Listed below are 13 point defects in crystals that contain ruthenium together with their distance to the site's neighbours, change in volume per atom and substitution energy. Each value comes from a calculation with PBEsol in the unnamed code.

```
crystal        crystal structure                      defect  mean distance to neighbours (Å)  change in volume (%)  substitution energy (eV)
Ru7Mo                       Cmm2   W-doped, cell of 32 atoms                             2.68                  0.11                       0.0
TaAlCoRu                    P4mm  Au-doped, cell of 32 atoms                             2.87                  0.92                       1.4
RuB2                        Pmmn  Pd-doped, cell of 48 atoms                             2.22                  0.46                       2.2
TiAl5Ru6                    Cmmm  Cd-doped, cell of 36 atoms                             2.66                  1.20                       2.9
Al4NiPtIrRu                 Pmmm  Ag-doped, cell of 32 atoms                             2.81                  0.69                       2.0
YRu2Si2                   I4/mmm  Ca-doped, cell of 25 atoms                             3.21                  0.41                       1.1
TiNbAl2Ru4                  R-3m  Ge-doped, cell of 32 atoms                             2.63                 -0.01                       0.1
Ti2Al2RhIrRu2               I4mm  Co-doped, cell of 32 atoms                             2.77                 -0.80                       1.0
SrRuO3                      Imma  Ca-doped, cell of 30 atoms                             2.39                 -0.87                       0.1
Ru6WMo                     P-6m2  Fe-doped, cell of 24 atoms                             2.67                 -0.77                       0.2
RuO2                    P4_2/mnm  Br-doped, cell of 24 atoms                             2.29                  5.47                       3.8
Al3Ru4Mo                  I4/mmm  Ir-doped, cell of 32 atoms                             2.62                  0.13                      -0.5
RuWO4                    P-42_1m   P-doped, cell of 24 atoms                             2.13                  4.31                       4.0
```

The highest substitution energy in the table belongs to P-doped RuWO4 (4.0 eV), and the lowest belongs to Ir-doped Al3Ru4Mo (-0.5 eV). The substitution energy and the change in volume per atom mostly move in the same direction. A crystal with a higher substitution energy usually also has a larger change in volume per atom. Compare Co-doped Ti2Al2RhIrRu2 and Ir-doped Al3Ru4Mo: the substitution energy is higher for Co-doped Ti2Al2RhIrRu2 (1.0 eV as opposed to -0.5 eV), yet the change in volume per atom of Co-doped Ti2Al2RhIrRu2 is smaller, at -0.80 % against 0.13 %. Of the crystals in the table, 3 contain molybdenum. Their mean substitution energy is -0.1 eV, while the remaining crystals average 1.9 eV.

Each defect is neutral, and the pure elements serve as the source and sink for the atoms exchanged.